# Crystals that contain antimony: shear modulus and mean nearest-neighbour distance

I run PET-OMAD-S calculations in UPET 0.3.1 for 17 crystals that contain antimony, and the table shows the resulting shear modulus and mean nearest-neighbour distance.

| crystal | structure | shear modulus (GPa) | mean nearest-neighbour distance (Å) |
|---|---|---|---|
| K3Sb | Fm-3m | 6.77 | 3.63 |
| KCdSb | P4/nmm | 12.80 | 3.14 |
| Sr3Zn6Sb5As | P31m | 16.01 | 2.73 |
| AuSbTe2 | R3m | 17.96 | 2.87 |
| Ga2In5Sb7 | R3m | 21.33 | 2.75 |
| GaIn2Sb3 | I-4m2 | 22.11 | 2.74 |
| AlIn4Sb3As2 | R3m | 22.25 | 2.68 |
| AlGaIn3Sb5 | Cm | 22.74 | 2.71 |
| Ca4Li4SbAs2P | Fmm2 | 26.80 | 2.66 |
| ZnSnSbP | Cc | 27.22 | 2.47 |
| Al2Ga3Sb4As | R3m | 27.98 | 2.59 |
| Al3Ga3Sb5P | Cm | 28.52 | 2.55 |
| Al4Sb3As | I-42m | 30.65 | 2.55 |
| CaAuSb | half-Heusler | 31.67 | 2.90 |
| ReSb4 | P-1 | 36.06 | 2.64 |
| Al3Ga3Sb2P4 | Cm | 37.90 | 2.40 |
| CoSb3 | Im-3 | 59.12 | 2.50 |

- As a rule, though not a strict one, a crystal with a larger mean nearest-neighbour distance has a lower shear modulus.
- Against this tendency, CaAuSb has a larger mean nearest-neighbour distance than AlIn4Sb3As2 (2.90 Å against 2.68 Å) and yet a higher shear modulus (31.67 GPa against 22.25 GPa).
- Another exception comes from ReSb4 and ZnSnSbP. The mean nearest-neighbour distance of ReSb4 is larger, at 2.64 Å compared with 2.47 Å for ZnSnSbP, but ReSb4 still shows a shear modulus of 36.06 GPa, which is higher than the 27.22 GPa of ZnSnSbP.
- Nearly the same mean nearest-neighbour distance, 2.47 Å for ZnSnSbP and 2.50 Å for CoSb3, comes here with clearly different values of shear modulus: 27.22 GPa and 59.12 GPa.